Below, 6 crystals that contain gallium are listed together with their volume per atom and elastic constant C12. All values were obtained from calculations with PBEsol in SIESTA.

```
crystal            volume per atom (Å³)  C12 (GPa)
AlGaSbAs (P3m1)                   26.12       40.9
Lu2MgGa (Heusler)                 21.83       54.4
GaP (R-3m)                        20.62       43.1
AlGaPN (P3m1)                     15.23       76.3
Li2GaAu (F-43m)                   14.62       64.0
AlGaIn2O6 (P-6m2)                 11.38      144.7
```

A higher elastic constant C12 is in general accompanied by a smaller volume per atom. The tendency is not followed by Lu2MgGa and GaP. Although the elastic constant C12 of Lu2MgGa is higher (54.4 GPa against 43.1 GPa), its volume per atom is larger than that of GaP (21.83 Å³ against 20.62 Å³).